## Calculated density, Fermi velocity and lattice parameter a of crystals with the rock-salt structure

This section collects density, Fermi velocity and lattice parameter a for 6 crystals with the rock-salt structure. The values are results of PBE+D3 calculations carried out with GPAW.

```
crystal,density (g/cm³),mean Fermi velocity (×10⁵ m/s),a (Å)
CeN,8.103,2.12,5.02
CeC,7.386,2.83,5.15
InS,5.471,7.70,5.63
CeS,6.364,1.31,5.64
InSe,6.406,8.45,5.86
InTe,6.697,9.64,6.22
```

The highest Fermi velocity in the table belongs to InTe, at 9.64 ×10⁵ m/s, and the lowest to CeS, at 1.31 ×10⁵ m/s. There is a general tendency for the Fermi velocity to be higher in crystals whose lattice parameter a is larger.

An exception is found in CeS and CeC. The lattice parameter a is 5.64 Å for CeS and 5.15 Å for CeC, so CeS has the larger lattice parameter a, while its Fermi velocity, 1.31 ×10⁵ m/s, is lower than that of CeC, 2.83 ×10⁵ m/s. The series InS 7.70 ×10⁵ m/s, InSe 8.45 ×10⁵ m/s, InTe 9.64 ×10⁵ m/s replaces one element by the next one down the same group, and the Fermi velocity increases with every step. A similar lattice parameter a does not imply a similar Fermi velocity here. For InS the lattice parameter a is 5.63 Å and the Fermi velocity 7.70 ×10⁵ m/s, for CeS the lattice parameter a is 5.64 Å and the Fermi velocity 1.31 ×10⁵ m/s. If the table is split into the 3 crystals that contain indium and the remainder, the mean Fermi velocity is 8.60 ×10⁵ m/s in the first group and 2.09 ×10⁵ m/s in the second.